## Calculated formation energy and elastic constant C13 for crystals of space group P-6m2

For 9 crystals of space group P-6m2, formation energy and elastic constant C13 were calculated with MACE-MPA-0 using MACE. The results are given below.

<table>
<tr><th>crystal</th><th>formation energy (eV/atom)</th><th>C13 (GPa)</th></tr>
<tr><td>In3ICl2</td><td>−0.780</td><td>15.8</td></tr>
<tr><td>AlGaIn2O4</td><td>−1.856</td><td>35.1</td></tr>
<tr><td>NdAuIrSi3</td><td>−0.423</td><td>100.2</td></tr>
<tr><td>Zn3Au</td><td>−0.070</td><td>69.7</td></tr>
<tr><td>Cr3Fe3Bi2</td><td>0.433</td><td>28.5</td></tr>
<tr><td>ZnGa2GeO6</td><td>−1.633</td><td>52.5</td></tr>
<tr><td>LiAl7</td><td>−0.006</td><td>45.4</td></tr>
<tr><td>Ba2Zr2Te3Se3</td><td>−1.388</td><td>17.0</td></tr>
<tr><td>Ga2AgAuO4</td><td>−1.332</td><td>81.7</td></tr>
</table>

Elastic constant C13 ranges from 15.8 GPa for In3ICl2 to 100.2 GPa for NdAuIrSi3. In this set of crystals, formation energy shows no clear dependence on elastic constant C13. Mean elastic constant C13: 83.9 GPa for the 3 crystals that contain gold, 32.4 GPa for the remaining crystals.